Elastic constants C11 were calculated for 10 crystals of space group P3m1 with r2SCAN+rVV10 in the unnamed plane-wave code and are collected below. The mean atomic mass column comes from the formula, not from the calculations.

| crystal | C11 (GPa) | mean atomic mass (u) |
|---|---|---|
| AlGa5N6 | 372.8 | 38.3 |
| Al4Se3S | 104.7 | 47.1 |
| YGaInN3 | 314.8 | 52.6 |
| Al4TeSe2S | 97.3 | 53.2 |
| ZrSeS | 130.6 | 67.4 |
| Ga3InSe3S | 96.5 | 74.1 |
| GeSn2Se2S | 91.5 | 83.3 |
| GaIn3Se3S | 79.2 | 85.4 |
| In2SbP | 89.2 | 95.6 |
| Bi5SbTe3Se3 | 81.4 | 148.9 |

Crystals with a higher mean atomic mass mostly have a lower elastic constant C11. YGaInN3 and Al4Se3S go against the trend. Mean atomic mass: 52.6 u and 47.1 u. Elastic constant C11: 314.8 GPa and 104.7 GPa, so the elastic constant C11 of YGaInN3 is higher. Similar mean atomic mass, different elastic constant C11: YGaInN3 (52.6 u, 314.8 GPa) and Al4TeSe2S (53.2 u, 97.3 GPa).

Whether every crystal listed here can be synthesized is not settled by calculations of this kind, and some are known only on paper.